### Results for crystals that contain boron: Young's modulus, elastic constant C11, bulk modulus and formation energy

For 11 crystals that contain boron, the Young's modulus, elastic constant C11, bulk modulus and formation energy were calculated with LDA using CP2K and are given below.

```
crystal           Young's modulus (GPa)  C11 (GPa)  bulk modulus (GPa)  formation energy (eV/atom)
BPO4 (I-4)                        139.8        148                62.0                     -2.5740
BAsO4 (I-4)                       101.8        117                56.9                     -1.8509
BSbO4 (I-4)                        53.8         84                40.5                     -1.7164
BN (P6_3/mmc)                     232.1        904               138.4                     -1.5721
InBN2 (P-4m2)                     309.4        416               229.2                     -0.3168
Al2BAs2P (I-4m2)                  144.8        179                94.2                     -0.2289
GaBP2 (R3m)                       201.5        219               115.9                     -0.1838
GaBSbP (P3m1)                     168.9        203                95.9                     -0.0322
BP (P-6m2)                        119.0        422                73.4                      0.0098
B3SbAsP (P3m1)                    282.1        308               136.0                      0.0649
InBP2 (R3m)                       114.2        125                90.5                      0.1270
```

In most cases, the bulk modulus is higher where the Young's modulus is higher. The trend does not hold for BPO4 and InBP2. Although the Young's modulus of BPO4 is higher (139.8 GPa versus 114.2 GPa), its bulk modulus, 62.0 GPa, is lower than that of InBP2, 90.5 GPa. Along the series BPO4 139.8 GPa, BAsO4 101.8 GPa, BSbO4 53.8 GPa, where one element moves down its group, the Young's modulus falls at each step.